## Comparing Poisson's ratio, Young's modulus, volume per atom and longitudinal speed of sound across crystals of four elements

We use VASP with PBE to calculate the Poisson's ratio, Young's modulus, volume per atom and longitudinal speed of sound of 6 crystals of four elements. The table shows the results.

```
crystal            Poisson's ratio  Young's modulus (GPa)  volume per atom (Å³)  longitudinal speed of sound (km/s)
Na4VSbAs4 (I222)              0.34                   24.8                  27.7                                3.37
GaCuSeS (Cc)                  0.29                   82.5                  20.9                                4.74
SrZnAlSi2 (P3m1)              0.30                   67.2                  22.6                                5.07
Li2TaAsO6 (P4/m)              0.22                  277.5                  10.5                                7.39
LaYAl2O6 (P4/mmm)             0.23                  321.9                  10.7                                7.94
Mg2TiGeO6 (R3)                0.28                  217.9                  10.3                                8.07
```

Na4VSbAs4 has the largest volume per atom in the table (27.7 Å³), and Mg2TiGeO6 has the smallest volume per atom (10.3 Å³). Crystals with a higher longitudinal speed of sound tend to have a smaller volume per atom. The trend breaks for SrZnAlSi2 and GaCuSeS. Although the longitudinal speed of sound of SrZnAlSi2 is higher (5.07 km/s, compared with 4.74 km/s for GaCuSeS), the volume per atom of SrZnAlSi2 is larger (22.6 Å³, compared with 20.9 Å³). The mean volume per atom is 10.5 Å³ for the 3 crystals that contain oxygen, compared with 23.7 Å³ for the rest of the table. Volumes from PBE usually come out slightly larger than measured ones, which makes the densities slightly too low.